# Table of calculated minimum direct gaps: crystals that contain antimony

This memo collects calculated minimum direct gaps for 10 crystals that contain antimony. The calculations were run with HSE06@PBE in GPAW 26.7.0. Before these calculations, the structures were relaxed with PBEsol. No calculation was needed for the mean atomic mass, since it follows from the formula.

| crystal | structure | mean atomic mass (u) | minimum direct gap (eV) |
|---|---|---|---|
| Ga2Sb2As3P | Pm | 80 | 1.341 |
| Ca3SbP | Pmm2 | 55 | 0.996 |
| AlGaSbP | Pmm2 | 62 | 0.977 |
| PbSbAsO6 | P-31c | 56 | 3.585 |
| AlGa2Sb3 | P6_3mc | 89 | 0.878 |
| LaIn2SbO6 | P-3m1 | 59 | 3.525 |
| KNa2SbS4 | I-42m | 42 | 3.072 |
| Li6SbAsO8 | P2 | 23 | 5.120 |
| Ba2InSbO6 | R-3 | 61 | 2.558 |
| Na3SbS4 | I-43m | 40 | 2.972 |

The mean atomic mass and the minimum direct gap mostly move in opposite directions. A crystal with a higher mean atomic mass usually has a smaller minimum direct gap. Compare PbSbAsO6 and Na3SbS4: the mean atomic mass is higher for PbSbAsO6 (56 u as opposed to 40 u), yet the minimum direct gap of PbSbAsO6 is larger, at 3.585 eV against 2.972 eV. Splitting the table by whether the crystals contain gallium gives 3 crystals with a mean minimum direct gap of 1.065 eV, and a mean of 3.118 eV for the rest. The largest minimum direct gap in the table belongs to Li6SbAsO8 (5.120 eV), and the smallest belongs to AlGa2Sb3 (0.878 eV).